Maximum shift of a host atom and defect formation energy of boron interstitials

The values in the table are computed ones: the maximum shift of a host atom and defect formation energy of 9 boron interstitials, from PBE runs in the unnamed code.

```
crystal	crystal structure	defect	max. shift of a host atom (Å)	defect formation energy (eV)
NbN	WC type	B interstitial, −0.8% biaxial strain in the (0001) plane, cell of 37 atoms	0.1	4.41
Ni3Pt	Cu3Au type	B interstitial, cell of 33 atoms	0.1	-0.14
FeB	Pnma	B interstitial, cell of 33 atoms	0.2	3.41
ZrTi3Si4	Pm	B interstitial, cell of 33 atoms	0.2	1.04
Co2Si	Pnma	B interstitial, cell of 25 atoms	0.3	1.39
TiZn2Ni2Au	P4mm	B interstitial, cell of 25 atoms	0.4	0.31
Mo3B2	P4/mbm	B interstitial, cell of 31 atoms	0.4	2.82
Na2Au2GePb	Cm	B interstitial, cell of 25 atoms	0.4	1.97
ZrGa3	I4/mmm	B interstitial, cell of 33 atoms	0.4	2.18
```

In the defect formation energy column the two ends are the B interstitial in NbN and the B interstitial in Ni3Pt: the B interstitial in NbN has the highest defect formation energy with 4.41 eV, and the B interstitial in Ni3Pt the lowest defect formation energy with −0.14 eV. For this set of crystals there is no obvious connection between the maximum shift of a host atom and the defect formation energy. These are neutral defects. Their energies are taken relative to the pure elements, with which atoms are exchanged.